The values below were calculated, not measured. They cover surface energy and mean nearest-neighbour distance for 12 films that contain nickel and were obtained with CHGNet 0.3.0 in the chgnet package.

| crystal | crystal structure | film | surface energy (J/m²) | mean nearest-neighbour distance (Å) |
|---|---|---|---|---|
| MnAlNi2(110) | Heusler | 8.1 Å | 1.1 | 2.44 |
| FeNi(101) | P4/mmm | 4.1 Å | 1.3 | 2.47 |
| NiPt(11-20) | R-3m | 5.4 Å | 1.5 | 2.52 |
| FeNiB2(010) | Amm2 | 4.3 Å | 1.7 | 1.95 |
| Hf2NiCu(010) | Amm2 | 8.1 Å | 1.4 | 2.57 |
| NiSb(11-20) | NiAs type | 7.8 Å | 0.5 | 2.55 |
| Mn2CoNi(110) | P4/mmm | 4.0 Å | 1.3 | 2.40 |
| Ni2SeS(11-20) | P-6m2 | 3.6 Å | 0.0 | 2.24 |
| NiCu(11-20) | R-3m | 6.2 Å | 1.6 | 2.44 |
| NiPtSi2(100) | Pmn2_1 | 3.5 Å | 0.9 | 2.28 |
| NiSi(001) | P2_13 | 9.0 Å | 0.6 | 2.29 |
| MnInNi2(110) | Heusler | 8.4 Å | 0.8 | 2.49 |

In this set, mean nearest-neighbour distance and surface energy appeared unrelated. A similar mean nearest-neighbour distance (2.57 Å for Hf2NiCu(010), 2.55 Å for NiSb(11-20)) did not mean a similar surface energy, which came out as 1.4 J/m² and 0.5 J/m².